In this example we consider 9 crystals that contain aluminium. For each of them the minimum direct gap, bulk modulus and Young's modulus were calculated at the rev-vdW-DF2 level using Quantum ESPRESSO 7.5, and the results are collected in the following table.

| crystal | minimum direct gap (eV) | bulk modulus (GPa) | Young's modulus (GPa) |
|---|---|---|---|
| Al2TeSe (R3m) | 1.16 | 26 | 39 |
| AlSiTe (R-3m) | 1.18 | 32 | 52 |
| AlSnPS (P3m1) | 0.73 | 32 | 51 |
| AlSiSe (R-3m) | 1.45 | 36 | 55 |
| AlSiPS (P3m1) | 1.95 | 37 | 57 |
| AlBAsN (Amm2) | 2.20 | 89 | 81 |
| AlBN2 (Pm) | 3.05 | 137 | 196 |
| AlN (zinc blende) | 4.02 | 198 | 301 |
| AlN (NiAs type) | 4.94 | 245 | 436 |

- Broadly speaking, the minimum direct gap increases with the Young's modulus in this set, so that a higher Young's modulus generally means a larger minimum direct gap.
- The trend does not hold for AlSnPS and Al2TeSe. Although the Young's modulus of AlSnPS is higher (51 GPa compared with 39 GPa), its minimum direct gap of 0.73 eV is smaller than the 1.16 eV of Al2TeSe.
- Of the crystals in the table, 4 contain nitrogen. Their mean minimum direct gap is 3.55 eV, whereas the remaining crystals have a mean of 1.29 eV.